Exercise: minimum direct gap, surface energy and electron affinity for a set of films with (11-20) faces

The table below listed the minimum direct gap, surface energy and electron affinity of 12 films with (11-20) faces, all calculated with PBEsol in Quantum ESPRESSO 7.5.

| crystal | crystal structure | film | minimum direct gap (eV) | surface energy (J/m²) | electron affinity (eV) |
|---|---|---|---|---|---|
| ZnCdNF(11-20) | P3m1 | 6.8 Å | 0.2 | 0.649 | 4.8 |
| Al4C3(11-20) | R-3m | 5.0 Å | 0.4 | 2.105 | 4.5 |
| CdSiN2(11-20) | R3m | 9.4 Å | 0.4 | 0.434 | 4.7 |
| GaCuS2(11-20) | P3m1 | 5.6 Å | 0.9 | 0.377 | 4.4 |
| Ga4InSb5(11-20) | R3m | 8.8 Å | 0.9 | 0.496 | 4.0 |
| Al2In3Sb4As(11-20) | R3m | 8.9 Å | 1.1 | 0.438 | 4.0 |
| GaIn2As2P(11-20) | P3m1 | 8.3 Å | 1.1 | 0.590 | 4.0 |
| Al2CS(11-20) | R3m | 6.9 Å | 1.1 | 1.312 | 3.8 |
| ScInN2(11-20) | P3m1 | 3.5 Å | 1.7 | 1.418 | 3.0 |
| Zn5Te4Se(11-20) | R3m | 6.4 Å | 1.8 | 0.349 | 3.8 |
| CsRbH2(11-20) | R-3m | 6.4 Å | 2.0 | 0.259 | 1.1 |
| ZnGaPS(11-20) | R3m | 3.8 Å | 2.6 | 0.567 | 3.4 |

When the crystals were compared by minimum direct gap and by electron affinity, a larger minimum direct gap was mostly matched by a smaller electron affinity. For Zn5Te4Se(11-20) compared with ScInN2(11-20), the tendency was reversed. The minimum direct gap was 1.8 eV against 1.7 eV, while the electron affinity was 3.8 eV against 3.0 eV, so Zn5Te4Se(11-20) had the larger minimum direct gap and still the larger electron affinity.